The table summarizes PBE results from VASP for the maximum atomic spin moment, defect formation energy and gap between filled and empty levels of 6 point defects in crystals that contain silicon.

| crystal | crystal structure | defect | max. spin moment of an atom (μB) | defect formation energy (eV) | gap between filled and empty levels (eV) |
|---|---|---|---|---|---|
| FeSi | P2_13 | Si-on-Fe antisite, cell of 32 atoms | 0.451 | 0.659 | 0.0 |
| VCoSi | half-Heusler | V-on-Co antisite, cell of 24 atoms | 1.051 | 4.149 | 0.0 |
| Si2CN4 | Aea2 | N vacancy (3-fold site), cell of 27 atoms | 0.166 | 5.004 | 0.5 |
| Si9Ge3N16 | P1 | N vacancy (site 3 of 16), cell of 27 atoms | 0.213 | 5.408 | 0.3 |
| MgZnSi2N4 | P2_1 | Si-on-N antisite (site 2 of 4), cell of 32 atoms | 0.183 | 6.138 | 0.2 |
| Si3GeSn2N8 | Pm | Sn vacancy (site 2 of 2), cell of 27 atoms | 0.572 | 7.269 | 0.1 |

Looking down the table, the crystals with a larger maximum atomic spin moment mostly show a smaller gap between filled and empty levels. Still, there are departures from the trend, such as the N vacancy in Si9Ge3N16 and the Si-on-N antisite in MgZnSi2N4. Here the N vacancy in Si9Ge3N16 has the larger maximum atomic spin moment, at 0.213 μB against 0.183 μB, while its gap between filled and empty levels is larger, at 0.3 eV against 0.2 eV.